### Crystals of space group R-3m and their calculated Debye temperature, maximum zone-centre phonon frequency without LO shift, elastic constant C33 and elastic constant C13

The following table reports calculated values of the Debye temperature, maximum zone-centre phonon frequency without LO shift, elastic constant C33 and elastic constant C13 for 12 crystals of space group R-3m, obtained at the PET-MAD-S 1.6 level in UPET.

```
crystal,elastic Debye temperature (K),"max. phonon at Γ, no LO shift (cm⁻¹)",C33 (GPa),C13 (GPa)
SnPb6Te7,165.17,124.1,52.03,31.7
Y5Al2N7,592.87,652.4,367.00,80.4
V2SiC,664.56,676.0,383.38,122.2
Y2ScInN4,575.81,601.6,339.27,83.1
Ag2BrF,158.81,167.5,49.77,43.4
Cd2SeS,269.03,226.6,115.53,51.6
SnPb6Se7,183.49,158.9,64.29,38.8
ScVC2,898.05,738.8,481.93,113.8
Ga13C2,324.26,752.0,139.22,41.0
Li,411.22,281.8,31.26,3.9
Li4AgI5,193.72,301.2,45.11,13.5
Sc3In2N5,650.82,683.2,387.02,90.8
```

In most of these crystals a higher maximum zone-centre phonon frequency without LO shift is matched by a higher Debye temperature, although this holds as a tendency rather than a rule. A counterexample is provided by Ga13C2, whose maximum zone-centre phonon frequency without LO shift is higher than that of Y5Al2N7 (752.0 cm⁻¹ against 652.4 cm⁻¹) while its Debye temperature is lower (324.26 K against 592.87 K).